Values of work function, mean nearest-neighbour distance and density of states near the Fermi level were computed with LDA in SIESTA 5.4.2 for 6 films that contain calcium. They are listed below.

```
crystal         crystal structure                    film  work function (eV)  mean nearest-neighbour distance (Å)  DOS within 0.2 eV of the Fermi level (states/eV per atom)
Ba2Ca3N10(100)                  –  9 Å, Ba at the surface               0.896                               1.6237                                                      0.510
Sr2Ca3N10(100)                  –  9 Å, Sr at the surface               1.858                               1.6295                                                      0.567
Ca2Li(110)                      –  7 Å, Ca at the surface               2.276                               2.9770                                                      1.370
CaSiGe(11-20)                 R3m                   5.8 Å               3.613                               2.6014                                                      0.744
Ca3Mg2N10(100)                  –  9 Å, Mg at the surface               3.075                               1.6231                                                      0.525
CaN2(100)                       –  9 Å, Ca at the surface               2.416                               1.6334                                                      0.550
```

A larger mean nearest-neighbour distance usually goes together with a higher density of states near the Fermi level in this table. Ba2Ca3N10(100) has a larger mean nearest-neighbour distance than Ca3Mg2N10(100) (1.6237 Å against 1.6231 Å), but its density of states near the Fermi level is lower (0.510 states/eV per atom against 0.525 states/eV per atom).